This table holds calculated minimum direct gap, electron affinity and ionisation energy for 9 films that contain cadmium. The method is revTPSS, and the program is VASP 6.6.1. The geometries come from an earlier relaxation with r2SCAN.

| crystal | crystal structure | film | minimum direct gap (eV) | electron affinity (eV) | ionisation energy (eV) |
|---|---|---|---|---|---|
| CdF2(111) | fluorite | 6.2 Å | 3.8 | 4.694 | 8.201 |
| CdSe(11-20) | wurtzite | 4.3 Å | 2.4 | 3.605 | 5.967 |
| Cd2SeS(100) | Pmn2_1 | 4.3 Å | 2.2 | 3.693 | 5.889 |
| CsCdBr3(10-10) | P6_3/mmc | 13.2 Å | 3.4 | 2.453 | 5.839 |
| Cd3Se2S(010) | Cmc2_1 | 11.0 Å | 1.4 | 4.379 | 5.804 |
| CdHgS2(110) | Pmn2_1 | 14.6 Å | 1.0 | 4.704 | 5.729 |
| MgCd2Te2Se(11-20) | P3m1 | 8.9 Å | 2.0 | 3.631 | 5.586 |
| CdGeAs2(110) | I-42d | 4.2 Å | 1.1 | 4.332 | 5.373 |
| HgCdTe2(11-20) | R3m | 9.4 Å | 1.1 | 4.054 | 5.153 |

The highest ionisation energy belongs to CdF2(111) (8.201 eV), the lowest to HgCdTe2(11-20) (5.153 eV). The minimum direct gap is mostly larger where the ionisation energy is higher. CdHgS2(110) and CdGeAs2(110) break the pattern. The ionisation energy of CdHgS2(110) is higher (5.729 eV against 5.373 eV), but its minimum direct gap is smaller (1.0 eV against 1.1 eV). For Cd2SeS(100) and CsCdBr3(10-10), ionisation energy is nearly equal (5.889 eV against 5.839 eV), while minimum direct gap differs clearly (2.2 eV against 3.4 eV).